# Results for point defects in crystals that contain titanium: outward shift of the neighbours, defect formation energy and maximum shift of a host atom

The outward shift of the neighbours, defect formation energy and maximum shift of a host atom reported here for 9 point defects in crystals that contain titanium are calculated values. They were obtained with MACE, using MACE-MPA-0.

```
crystal	crystal structure	defect	mean outward shift of neighbours (Å)	defect formation energy (eV)	max. shift of a host atom (Å)
Ti3MoSi4	Pm	Ti-on-Mo antisite, cell of 32 atoms	0.01	-0.908	0.0
Ti5Ge3	P6_3/mcm	Ti vacancy (8-fold site), cell of 31 atoms	-0.07	1.248	0.1
TiSiC2	P3m1	Si-on-C antisite (next to 3 Si and 1 Ti), cell of 36 atoms	0.33	1.367	0.6
BaTiO3	C222_1	Ti-on-Ba antisite (site 1 of 2), cell of 30 atoms	-0.09	2.391	1.2
TiTaSi4	Amm2	Ti vacancy, cell of 29 atoms	-0.10	3.132	0.2
TiSi2C3	I-4m2	C-on-Si antisite, cell of 54 atoms	-0.27	3.648	0.4
BaSrTiO4	I4mm	O vacancy (site 1 of 3), cell of 34 atoms	0.22	4.860	0.2
Sr2TiNbO6	P4/mmm	O vacancy (next to 2 Nb), cell of 29 atoms	-0.21	5.864	0.2
TiTaNbC3	P2/m	Ti vacancy, cell of 23 atoms	0.07	5.944	0.1
```

A systematic dependence of the defect formation energy on the outward shift of the neighbours cannot be identified from these data. The outward shift of the neighbours is largest for the Si-on-C antisite in TiSiC2 (0.33 Å) and smallest for the C-on-Si antisite in TiSi2C3 (-0.27 Å).

The defects considered carry no charge, and the pure elements were taken as the reservoirs for exchanged atoms.